Crystals that contain silicon: computed mean nearest-neighbour distance, density of states near the Fermi level and density

For 10 crystals that contain silicon, mean nearest-neighbour distance, density of states near the Fermi level and density were calculated with optB86b-vdW in VASP 6.6.1. The table sums up what came out. Mean atomic mass is listed for reference only. It comes from the formula, not from the calculations.

| crystal | mean nearest-neighbour distance (Å) | DOS within 0.2 eV of the Fermi level (states/eV per atom) | density (g/cm³) | mean atomic mass (u) |
|---|---|---|---|---|
| MnNi2Si (Heusler) | 2.449 | 0.696 | 7.4 | 50 |
| Ni2Si (antifluorite) | 2.291 | 0.706 | 6.5 | 48 |
| HfNbSi2 (P4/mmm) | 2.616 | 0.629 | 7.6 | 82 |
| SrAl2Si2 (P-3m1) | 2.654 | 0.129 | 2.9 | 40 |
| SiC (NiAs type) | 2.038 | 0.124 | 3.9 | 20 |
| ZrTiSi4 (F222) | 2.604 | 0.358 | 4.5 | 42 |
| YOs2ReSi2 (Cmmm) | 2.568 | 0.713 | 12.0 | 119 |
| HfTiSi2 (Cmmm) | 2.637 | 0.507 | 7.3 | 71 |
| NbWSi4 (P4/mmm) | 2.647 | 0.243 | 7.6 | 65 |
| CoSi2 (fluorite) | 2.314 | 0.346 | 5.0 | 38 |

The highest density of states near the Fermi level in the table belongs to YOs2ReSi2, at 0.713 states/eV per atom, and the lowest to SiC, at 0.124 states/eV per atom. In most cases a higher density of states near the Fermi level goes along with a higher mean atomic mass. Compare Ni2Si with HfTiSi2: Ni2Si has the higher density of states near the Fermi level, 0.706 states/eV per atom against 0.507 states/eV per atom, and still its mean atomic mass is lower, 48 u against 71 u. The density of states near the Fermi level hardly differs between Ni2Si (0.706 states/eV per atom) and YOs2ReSi2 (0.713 states/eV per atom), while the mean atomic mass clearly does (48 u and 119 u).